## Results for band gaps of crystals that contain oxygen

The table lists the band gaps of 13 crystals that contain oxygen, as calculated with revPBE in GPAW. All calculations were performed on structures previously relaxed with PBEsol. Unlike the other columns, the mean atomic mass follows directly from the formula.

| crystal | structure | band gap (eV) | mean atomic mass (u) |
|---|---|---|---|
| HfTi2O6 | I4/mmm | 1.3 | 41 |
| TaVO5 | I4mm | 0.2 | 45 |
| MnO2 | P4_2/mnm | 0.0 | 29 |
| NbPb2BiO6 | P4/mmm | 0.0 | 81 |
| Ba4Zr2SnPbO12 | I4/mmm | 1.4 | 62 |
| Y3TaO7 | Cmcm | 3.6 | 51 |
| Li2Nb4O11 | C2/m | 2.5 | 33 |
| VO2 | P4_2/mnm | 0.0 | 28 |
| BaWO4 | I4_1/a | 4.7 | 64 |
| Nb4Ag2O11 | C2/m | 1.5 | 45 |
| BaSrZrHfO6 | Pmmm | 3.3 | 59 |
| IrO2 | rutile | 0.0 | 75 |
| Ta2O5 | Pbam | 3.0 | 63 |

The mean band gap is 3.1 eV for the 3 crystals that contain barium and 1.2 eV for all others. No clear relation between the band gap and the mean atomic mass is seen in this table.